Below are the electron affinity and minimum direct gap of 7 films with (11-20) faces. They were calculated with GPAW, using PBEsol.

```
crystal          crystal structure   film  electron affinity (eV)  minimum direct gap (eV)
MgZnCdO3(11-20)               P3m1  6.2 Å                   4.246                      1.0
Cd2AsCl(11-20)                P3m1  4.4 Å                   3.853                      2.0
CuH(11-20)                wurtzite  7.1 Å                   3.788                      0.8
LiSbTe2(11-20)                R-3m  4.3 Å                   3.514                      1.4
BaNa2S2(11-20)               P-3m1  9.1 Å                   1.922                      2.5
KNaF2(11-20)                  R-3m  7.0 Å                   1.015                      4.9
Cs2HF(11-20)                  R-3m  6.5 Å                   0.762                      2.4
```

The largest electron affinity was found for MgZnCdO3(11-20), at 4.246 eV. The smallest electron affinity belonged to Cs2HF(11-20), at 0.762 eV. A larger electron affinity generally went together with a smaller minimum direct gap. Against this tendency, the minimum direct gap of MgZnCdO3(11-20) (1.0 eV) was larger than that of CuH(11-20) (0.8 eV), even though its electron affinity was larger (4.246 eV against 3.788 eV).